Calculated maximum zone-centre phonon frequency without LO shift, elastic constant C13, elastic constant C33 and elastic constant C12 for crystals of three elements

Calculated maximum zone-centre phonon frequency without LO shift, elastic constant C13, elastic constant C33 and elastic constant C12 for 13 crystals of three elements are tabulated here. Method: PET-OMat-S, program: UPET.

<table>
<tr><th>crystal</th><th>structure</th><th>max. phonon at Γ, no LO shift (cm⁻¹)</th><th>C13 (GPa)</th><th>C33 (GPa)</th><th>C12 (GPa)</th></tr>
<tr><td>Hf3WO8</td><td>P-4m2</td><td>656.66</td><td>59</td><td>303</td><td>215.47</td></tr>
<tr><td>Zr2HfN3</td><td>I4/mmm</td><td>487.07</td><td>117</td><td>461</td><td>201.95</td></tr>
<tr><td>TaCrC2</td><td>P4/mmm</td><td>642.95</td><td>96</td><td>548</td><td>188.85</td></tr>
<tr><td>NbCrN2</td><td>P-6m2</td><td>619.81</td><td>127</td><td>671</td><td>148.49</td></tr>
<tr><td>Al6NiCu</td><td>P-6m2</td><td>343.00</td><td>52</td><td>159</td><td>136.45</td></tr>
<tr><td>Zr3Ti2Ge3</td><td>P6_3/mcm</td><td>304.33</td><td>42</td><td>233</td><td>112.11</td></tr>
<tr><td>AlCuAg</td><td>P3m1</td><td>308.99</td><td>76</td><td>189</td><td>91.28</td></tr>
<tr><td>NiCuSn2</td><td>P-6m2</td><td>240.58</td><td>67</td><td>133</td><td>84.73</td></tr>
<tr><td>GeSn3C2</td><td>I-4m2</td><td>497.90</td><td>58</td><td>111</td><td>55.17</td></tr>
<tr><td>Sc2TeSe</td><td>R-3m</td><td>237.81</td><td>53</td><td>112</td><td>45.93</td></tr>
<tr><td>Si7Ge2Sn</td><td>R3m</td><td>462.70</td><td>32</td><td>158</td><td>38.21</td></tr>
<tr><td>Al4AgPd</td><td>P4/mmm</td><td>313.04</td><td>79</td><td>112</td><td>26.33</td></tr>
<tr><td>K5CuSe3</td><td>P-62m</td><td>173.48</td><td>1</td><td>27</td><td>21.73</td></tr>
</table>

The maximum zone-centre phonon frequency without LO shift spans 173.48 cm⁻¹ (K5CuSe3) to 656.66 cm⁻¹ (Hf3WO8). Where the maximum zone-centre phonon frequency without LO shift is higher, the elastic constant C12 is higher in most cases.

Si7Ge2Sn and Zr3Ti2Ge3 run against this: Si7Ge2Sn has the higher maximum zone-centre phonon frequency without LO shift (462.70 cm⁻¹ against 304.33 cm⁻¹), yet its elastic constant C12 is lower, 38.21 GPa against 112.11 GPa. GeSn3C2 against Al6NiCu breaks the tendency too. The maximum zone-centre phonon frequency without LO shift of GeSn3C2 is higher (497.90 cm⁻¹ vs. 343.00 cm⁻¹), but its elastic constant C12, 55.17 GPa, is lower than the 136.45 GPa of Al6NiCu. The 4 crystals that contain copper have a mean maximum zone-centre phonon frequency without LO shift of 266.51 cm⁻¹. The others average 469.14 cm⁻¹.